The table lists the formation energy, volume per atom and c-axis Drude plasma energy of 16 crystals that contain tungsten, calculated with PBEsol in VASP. Mean atomic mass comes from the formula alone, not from the calculations.

```
crystal   structure  mean atomic mass (u)  formation energy (eV/atom)  volume per atom (Å³)  c-axis Drude plasma energy (eV)
Ta3W2        I4/mmm                182.11                      -0.086                  16.8                             6.42
Nb2W3          R-3m                147.47                      -0.070                  16.3                             6.85
NbW2      CdI2 type                153.53                      -0.070                  16.2                             7.67
Ti2W3        I4/mmm                129.45                      -0.006                  15.8                             4.19
TiW2         I4/mmm                138.52                      -0.060                  15.6                             4.69
AlWMo          I4mm                102.26                      -0.064                  15.3                             5.62
MgPt2W       P4/mmm                149.58                      -0.510                  15.3                             5.12
Ti3Zn2W      P4/mmm                 76.37                      -0.171                  15.3                             2.38
TiWGe4       P4/mmm                 87.04                      -0.220                  15.2                             3.62
WMoSi           R3m                102.62                       0.138                  14.8                             5.77
FeW          P4/nmm                119.84                       0.119                  13.3                             4.77
HfNb2WN2       P4mm                 96.03                      -0.733                  13.0                             2.60
NiW          P4/mmm                121.27                       0.053                  13.0                             5.03
HfWMo2N2       P4mm                 97.04                      -0.772                  12.3                             2.62
TaWN2          P3m1                 98.20                      -0.510                  12.3                             3.63
Ta2WCN2        P3m1                 97.63                      -0.918                  10.6                             1.12
```

Mean atomic mass and c-axis Drude plasma energy tend to rise together in this table. An exception: Ti2W3, with mean atomic mass 129.45 u, has a c-axis Drude plasma energy of 4.19 eV, while AlWMo, with mean atomic mass 102.26 u, has 5.62 eV. So Ti2W3 has the higher mean atomic mass, but its c-axis Drude plasma energy is lower. C-axis Drude plasma energy ranges from 1.12 eV for Ta2WCN2 to 7.67 eV for NbW2. The mean c-axis Drude plasma energy is 2.49 eV among the 4 crystals that contain nitrogen and 5.18 eV among the rest.